### Volume per atom, effective electron mass, band gap and density of crystals of space group Imm2

This table gives calculated values of the volume per atom, effective electron mass, band gap and density for 8 crystals of space group Imm2, obtained with AM05 in VASP.

\begin{tabular}{lrrrr}
\hline
crystal & volume per atom (Å³) & electron mass (mₑ) & band gap (eV) & density (g/cm³) \\
\hline
B3P2N & 9.49 & 0.382 & 0.55 & 3.160 \\
AlGa2As3 & 22.87 & 0.057 & 0.92 & 4.734 \\
B3PN2 & 7.63 & 0.285 & 0.43 & 3.317 \\
Si2GeSnO8 & 9.40 & 0.310 & 2.54 & 5.526 \\
LuYAl2O6 & 10.02 & 0.781 & 4.50 & 6.859 \\
MgCd2Se2S & 26.52 & 0.135 & 1.28 & 4.583 \\
MgZnHgTe3 & 32.28 & 0.070 & 0.69 & 5.771 \\
LaYAl2O6 & 10.49 & 0.795 & 4.15 & 5.982 \\
\hline
\end{tabular}

With some exceptions, the crystals with larger band gaps are also those with higher densities. Compare MgCd2Se2S (band gap 1.28 eV, density 4.583 g/cm³) with MgZnHgTe3 (band gap 0.69 eV, density 5.771 g/cm³). The band gap is larger for MgCd2Se2S, but the density is lower, contrary to the tendency. Of the crystals listed, LuYAl2O6 has the highest density, 6.859 g/cm³, and B3P2N has the lowest, 3.160 g/cm³. Among the 3 crystals that contain oxygen, the density averages 6.122 g/cm³, and among the others it averages 4.313 g/cm³.